This page collects the calculated change in volume per atom and distance to the site's neighbours of 7 point defects in crystals that contain germanium, obtained with rev-vdW-DF2 in CP2K 2026.2.

| crystal | crystal structure | defect | change in volume (%) | mean distance to neighbours (Å) |
|---|---|---|---|---|
| Ge3SnTe3Se | Pm | Ag-doped, cell of 32 atoms | -2.31 | 3.073 |
| Ti2Ge2Te5 | P-3m1 | 25% Al | -0.82 | 2.929 |
| Si3Ge5Sn2 | C2 | Sb-doped, cell of 30 atoms | 3.50 | 2.710 |
| Hf4Ni7Ge6 | Im-3m | 14.3% Pd | 2.27 | 2.557 |
| Ge | diamond | Pd-doped, cell of 54 atoms | -0.06 | 2.448 |
| LaIrGe3 | I4mm | As-doped, cell of 25 atoms | 0.20 | 2.433 |
| Si2Ge3Sn | Pmn2_1 | B-doped, cell of 24 atoms | -3.81 | 2.162 |

Ag-doped Ge3SnTe3Se has the largest distance to the site's neighbours in the table, 3.073 Å, and B-doped Si2Ge3Sn the smallest distance to the site's neighbours, 2.162 Å. No clear trend connects change in volume per atom with distance to the site's neighbours in this table.